Formation energy and maximum atomic spin moment for a set of crystals of space group Cmcm that contain oxygen

This table collects formation energy and maximum atomic spin moment for 15 crystals of space group Cmcm that contain oxygen, each calculated with PBE+U in VASP.

```
crystal     formation energy (eV/atom)  max. spin moment of an atom (μB)
Mg2FeOF4                         -3.19                              3.76
Ti2NiO5                          -2.93                              1.79
SrLaNiO4                         -2.67                              1.41
NbFeO3F2                         -2.67                              4.36
MnWO3F2                          -2.51                              4.65
Ca3CoRe2O9                       -2.41                              2.70
NbMn2SbO6                        -2.30                              4.59
RbKVO3                           -2.23                              1.07
Ca3CrIr2O9                       -2.19                              2.86
Na4LuCrO5                        -2.17                              2.91
VMn2BiO6                         -2.12                              4.58
VCrAgO4                          -1.82                              3.67
VFeOs2O8                         -1.73                              4.17
MnGaAgO4                         -1.49                              3.86
Rb3CoPdO4                        -1.41                              1.86
```

MnWO3F2 and RbKVO3 mark the two ends of the range in maximum atomic spin moment, with 4.65 μB and 1.07 μB. Sorting the table by formation energy leaves the maximum atomic spin moment without any clear pattern.